Table of density, volume per atom and formation energy for crystals that contain titanium

For 15 crystals that contain titanium, the table gives the density, volume per atom and formation energy as calculated with LAK in VASP.

```
crystal,density (g/cm³),volume per atom (Å³),formation energy (eV/atom)
TiSnPb2O6 (P4mm),8.3,13.6,-2.2165
Ti2SnPb3O9 (Pm),8.0,13.5,-2.3629
ZrHf2TiO8 (P-42m),7.9,11.0,-3.7451
ZrTiPb2O6 (P4/mmm),7.8,13.8,-2.7150
ZrTiPb2O6 (I4mm),7.7,14.1,-2.7399
ZrTiPb2O6 (P4mm),7.6,14.2,-2.7547
ZrHf2TiO8 (Pmmm),7.0,12.3,-3.7339
Ti2NiMo (Heusler),6.9,15.1,-0.2363
TiGa3N4 (Pm-3m),6.6,9.9,-0.4553
BaTiO3 (R3m),5.7,13.5,-3.4545
TiPbSe3 (P4mm),5.4,30.3,-0.8549
TiO2 (fluorite),4.7,9.4,-3.1386
Ti3AlN (Pm-3m),4.3,14.3,-0.9690
TiH2 (I4/mmm),3.8,7.3,-0.4932
ZrTiSi2O8 (P-4m2),2.0,22.0,-3.1942
```

- There is no clear link between formation energy and density here.
- At 8.3 g/cm³, the density of TiSnPb2O6 is the highest in the table. At 2.0 g/cm³, that of ZrTiSi2O8 is the lowest.
- Averaged over the 6 crystals that contain lead, the density is 7.5 g/cm³. For the others it is 5.4 g/cm³.
- With −3.1386 eV/atom and −3.1942 eV/atom, TiO2 and ZrTiSi2O8 are close in formation energy, while their density is clearly apart (4.7 g/cm³ and 2.0 g/cm³).

Calculations of this kind do not show whether all of these crystals can be made, and some exist only on paper.